The table lists 19 hydrogen interstitials with their density of states near the Fermi level and maximum shift of a host atom. All values were calculated with PBEsol in VASP 6.6.1.

| crystal | crystal structure | defect | DOS within 0.4 eV of the Fermi level (states/eV per atom) | max. shift of a host atom (Å) |
|---|---|---|---|---|
| Ba2TiNbO6 | P4/mmm | H interstitial, cell of 31 atoms | 0.23 | 0.18 |
| SnSb | rock salt | H interstitial, cell of 33 atoms | 0.45 | 0.26 |
| Nb3Pt | Pm-3n | H interstitial, cell of 33 atoms | 0.99 | 0.18 |
| BeNi | P4/mmm | H interstitial, −0.8% biaxial strain in the (001) plane, cell of 33 atoms | 0.39 | 0.20 |
| LaSb | rock salt | H interstitial, cell of 33 atoms | 0.23 | 0.16 |
| Al5Ni3 | P4/mmm | H interstitial, cell of 33 atoms | 0.33 | 0.30 |
| La2BiO2 | I4/mmm | H interstitial, cell of 26 atoms | 0.13 | 0.26 |
| Mg | fcc | H interstitial, cell of 37 atoms | 0.45 | 0.04 |
| TiN | rock salt | H interstitial, cell of 33 atoms | 0.39 | 0.11 |
| Al12W | Im-3 | H interstitial, cell of 27 atoms | 0.29 | 0.02 |
| Al4CuRu | I422 | H interstitial, cell of 25 atoms | 0.45 | 0.07 |
| Al12Mo | Im-3 | H interstitial, cell of 27 atoms | 0.30 | 0.02 |
| SnAs | rock salt | H interstitial, cell of 33 atoms | 0.35 | 0.28 |
| NaFeAs | P4/nmm | H interstitial, cell of 25 atoms | 0.53 | 0.19 |
| La5Sb3 | P6_3/mcm | H interstitial, cell of 33 atoms | 0.91 | 0.03 |
| La2Sb | I4/mmm | H interstitial, cell of 31 atoms | 1.07 | 0.11 |
| Be3Ni | I4/mmm | H interstitial, cell of 37 atoms | 0.24 | 0.07 |
| Cu | hcp | H interstitial, cell of 37 atoms | 0.30 | 0.04 |
| TaB2 | P6/mmm | H interstitial, cell of 25 atoms | 0.31 | 0.06 |

The maximum shift of a host atom says little about the density of states near the Fermi level here. The two do not follow each other in any clear way.